**Calculated minimum direct gap and electron affinity of films with (100) faces**

The table lists the minimum direct gap and electron affinity of 10 films with (100) faces, calculated with PW91 in SIESTA 5.4.2. The geometries used here were relaxed with PBE in a separate step.

```
crystal          crystal structure             film  minimum direct gap (eV)  electron affinity (eV)
BaLi2Si(100)                  Pmmn            4.7 Å                     0.85                    1.28
Mg5ZnO6(100)                  C2/m           13.6 Å                     1.78                    2.41
KAlF4(100)                   I-4m2           14.6 Å                     6.16                    2.70
CaMg2Sn2S5(100)             I4/mmm            4.0 Å                     2.26                    2.80
HfO2(100)                   Pca2_1            5.3 Å                     4.04                    3.06
SiGe2(100)                  Pmn2_1  8.0 Å, H-capped                     1.38                    3.25
GaTlTeSe(100)               P4/mbm            4.2 Å                     1.05                    4.36
GaCuS2(100)                 Pmn2_1            5.7 Å                     1.07                    4.36
Si2PbC3(100)                  Imm2            9.8 Å                     0.52                    4.77
Ga2O3(100)                    C2/m            6.1 Å                     1.96                    5.14
```

Across the table the electron affinity ranges from 1.28 eV for BaLi2Si(100) to 5.14 eV for Ga2O3(100). The electron affinity and the minimum direct gap show no clear relation in this table. Crystals that contain gallium (3 of them) average 4.62 eV in electron affinity, compared with 2.90 eV for the remaining entries.